Table of distance to the site's neighbours and change in volume per atom for silicon-doped crystals

The table below lists the distance to the site's neighbours and change in volume per atom of 13 silicon-doped crystals, as calculated with PBE in GPAW.

```json
[
  {"crystal": "NaLiGaH2", "crystal structure": "I4mm", "defect": "Si-doped, cell of 25 atoms", "mean distance to neighbours (Å)": 1.60, "change in volume (%)": -1.5},
  {"crystal": "NaGe3P3", "crystal structure": "Pmc2_1", "defect": "Si-doped, cell of 28 atoms", "mean distance to neighbours (Å)": 2.44, "change in volume (%)": -1.2},
  {"crystal": "MgGeN2", "crystal structure": "P3m1", "defect": "Si-doped, cell of 36 atoms", "mean distance to neighbours (Å)": 1.67, "change in volume (%)": -1.2},
  {"crystal": "V3Al", "crystal structure": "Pm-3n", "defect": "Si-doped, cell of 32 atoms", "mean distance to neighbours (Å)": 2.62, "change in volume (%)": -0.8},
  {"crystal": "Ga2Cd", "crystal structure": "CdI2 type", "defect": "Si-doped, cell of 27 atoms", "mean distance to neighbours (Å)": 3.03, "change in volume (%)": -0.8},
  {"crystal": "In6SbAs4P", "crystal structure": "R3", "defect": "Si-doped, cell of 24 atoms", "mean distance to neighbours (Å)": 2.59, "change in volume (%)": -0.6},
  {"crystal": "Ga3In3SbAs5", "crystal structure": "Cm", "defect": "Si-doped, cell of 36 atoms", "mean distance to neighbours (Å)": 2.50, "change in volume (%)": -0.3},
  {"crystal": "AlGa", "crystal structure": "R-3m", "defect": "Si-doped, cell of 32 atoms", "mean distance to neighbours (Å)": 2.90, "change in volume (%)": -0.1},
  {"crystal": "GaInAs2", "crystal structure": "R3m", "defect": "Si-doped, +0.8% biaxial strain in the (0001) plane, cell of 28 atoms", "mean distance to neighbours (Å)": 2.47, "change in volume (%)": -0.1},
  {"crystal": "GaInCu2Se4", "crystal structure": "I-4", "defect": "Si-doped, cell of 32 atoms", "mean distance to neighbours (Å)": 2.46, "change in volume (%)": 0.2},
  {"crystal": "Lu4P2S3", "crystal structure": "P-6m2", "defect": "Si-doped, cell of 27 atoms", "mean distance to neighbours (Å)": 3.10, "change in volume (%)": 1.0},
  {"crystal": "GaF3", "crystal structure": "R-3c", "defect": "Si-doped, cell of 32 atoms", "mean distance to neighbours (Å)": 1.74, "change in volume (%)": 2.1},
  {"crystal": "Ta2Nb3CN4", "crystal structure": "P3m1", "defect": "Si-doped, cell of 40 atoms", "mean distance to neighbours (Å)": 2.38, "change in volume (%)": 2.5}
]
```

No clear connection between the change in volume per atom and the distance to the site's neighbours can be seen among these crystals. The distance to the site's neighbours ranges from 1.60 Å for Si-doped NaLiGaH2 to 3.10 Å for Si-doped Lu4P2S3.